Point defects in crystals that contain barium: change in volume per atom, substitution energy and distance to the site's neighbours

For 11 point defects in crystals that contain barium, change in volume per atom, substitution energy and distance to the site's neighbours were calculated with SevenNet-l3i5 using SevenNet 0.13.0 and are tabulated below.

| crystal | crystal structure | defect | change in volume (%) | substitution energy (eV) | mean distance to neighbours (Å) |
|---|---|---|---|---|---|
| BaH2 | fluorite | Sr-doped, cell of 48 atoms | −2.287 | 0.058 | 2.61 |
| BaCu4As2 | R-3m | Sn-doped, cell of 28 atoms | 1.861 | 0.505 | 2.69 |
| BaCu2As2 | I4/mmm | Sn-doped, cell of 25 atoms | 1.932 | 0.339 | 2.74 |
| BaMn2P2 | I4/mmm | Se-doped, cell of 25 atoms | 0.568 | 0.050 | 2.40 |
| CsBa2PI2 | P-6m2 | S-doped, cell of 24 atoms | −3.228 | 0.743 | 3.44 |
| BaPtP | P2_13 | Se-doped, cell of 24 atoms | 2.481 | −0.320 | 2.83 |
| Ba2ZrHfO6 | P4/mmm | Cl-doped, cell of 30 atoms | 3.706 | 3.487 | 2.53 |
| BaNb4O6 | P4/mmm | Sr-doped, cell of 44 atoms | −0.600 | 0.166 | 2.92 |
| Ba2TiTaO6 | P4/mmm | N-doped, cell of 30 atoms | 0.403 | 2.795 | 1.90 |
| Ba2TaSnO6 | P4/mmm | Sb-doped, cell of 40 atoms | 1.743 | 0.689 | 2.25 |
| BaCaTi2O6 | Amm2 | F-doped, cell of 30 atoms | −0.015 | −0.532 | 2.03 |

Of all entries, S-doped CsBa2PI2 has the largest distance to the site's neighbours and N-doped Ba2TiTaO6 the smallest distance to the site's neighbours, at 3.44 Å and 1.90 Å. Here the distance to the site's neighbours says little about the change in volume per atom. Mean distance to the site's neighbours: 2.33 Å for the 5 crystals that contain oxygen, 2.79 Å for the rest.

All defects are neutral. Their energies are for atoms exchanged with the pure elements.